The table lists the surface energy, minimum direct gap, electron affinity and ionisation energy of 13 films with (100) faces that contain bromine, all calculated with PBEsol in Quantum ESPRESSO 7.5.

| crystal | crystal structure | film | surface energy (J/m²) | minimum direct gap (eV) | electron affinity (eV) | ionisation energy (eV) |
|---|---|---|---|---|---|---|
| Cs2SnBrCl5(100) | I4mm | 11.1 Å | 0.1 | 2.4 | 4.6 | 6.995 |
| LiCuBr2(100) | Pmn2_1 | 6.0 Å | 0.1 | 2.4 | 2.9 | 5.283 |
| Mg3Br4F2(100) | I4/mmm | 15.4 Å | 0.1 | 3.5 | 3.9 | 7.359 |
| LiAg2Br3(100) | Cmmm | 8.4 Å | 0.2 | 1.8 | 4.2 | 5.064 |
| CsPbBr3(100) | I4/mcm | 4.1 Å | 0.2 | 1.9 | 4.0 | 5.838 |
| LiSbBr2F2(100) | Pmn2_1 | 5.9 Å | 0.2 | 2.3 | 3.8 | 6.048 |
| Na5Br2Cl3(100) | C2/m | 9.1 Å | 0.2 | 4.4 | 2.0 | 6.401 |
| CsSrBr3(100) | Pnma | 4.2 Å | 0.2 | 3.8 | 2.3 | 6.150 |
| SrBrF(100) | P4/nmm | 4.2 Å | 0.3 | 4.8 | 2.2 | 7.064 |
| K5Br2Cl3(100) | Immm | 6.7 Å | 0.3 | 4.0 | 1.6 | 5.568 |
| PbHBrO(100) | Pnma | 10.9 Å | 0.3 | 2.9 | 3.8 | 6.547 |
| PbBrF(100) | P4/nmm | 6.2 Å | 0.4 | 2.8 | 3.3 | 5.878 |
| BaBiBrO2(100) | I4mm | 4.1 Å | 0.4 | 2.7 | 2.8 | 5.564 |

The table shows a tendency for the electron affinity to drop as the minimum direct gap rises. Compare Mg3Br4F2(100) and LiCuBr2(100): the minimum direct gap is 3.5 eV for Mg3Br4F2(100) and 2.4 eV for LiCuBr2(100), while the electron affinity is 3.9 eV and 2.9 eV. Against the tendency, the electron affinity of Mg3Br4F2(100) is larger. The 3 crystals that contain lithium have a mean minimum direct gap of 2.2 eV, the others one of 3.3 eV. The minimum direct gap is largest for SrBrF(100) at 4.8 eV and smallest for LiAg2Br3(100) at 1.8 eV.